### Density of states near the Fermi level and maximum atomic spin moment for crystals of two elements

The table lists density of states near the Fermi level and maximum atomic spin moment for 17 crystals of two elements, calculated with WC in SIESTA. Structures had been relaxed with PBEsol before these calculations.

```
crystal	DOS within 0.2 eV of the Fermi level (states/eV per atom)	max. spin moment of an atom (μB)
Co2Pd (P4/mmm)	1.76	2.0
Ni2Pt (CdI2 type)	1.56	0.7
GaCo3 (P6_3/mmc)	1.29	1.3
CoNi2 (CdI2 type)	1.16	1.7
FeNi3 (R-3m)	1.16	2.5
CoNi (R-3m)	1.07	1.6
Co6Pd (C2/m)	1.03	1.7
LuNi5 (P6/mmm)	1.00	0.3
GaNi3 (Cu3Au type)	0.97	0.2
FeBi2 (I4/mcm)	0.92	2.6
Fe7Pt (Cmmm)	0.89	2.7
Co3Ag (Imm2)	0.87	1.7
FePd (R-3m)	0.85	2.9
Fe3Pd (Immm)	0.76	2.8
MnSi (P2_13)	0.66	1.0
VSn2 (P6_222)	0.64	0.7
VO2 (rutile)	0.47	1.0
```

- Co2Pd has the highest density of states near the Fermi level in the table, 1.76 states/eV per atom, and VO2 the lowest, 0.47 states/eV per atom.
- Here the density of states near the Fermi level says little about the maximum atomic spin moment.
- Averaged over the 6 crystals that contain cobalt, the density of states near the Fermi level is 1.20 states/eV per atom. The remaining crystals average 0.90 states/eV per atom.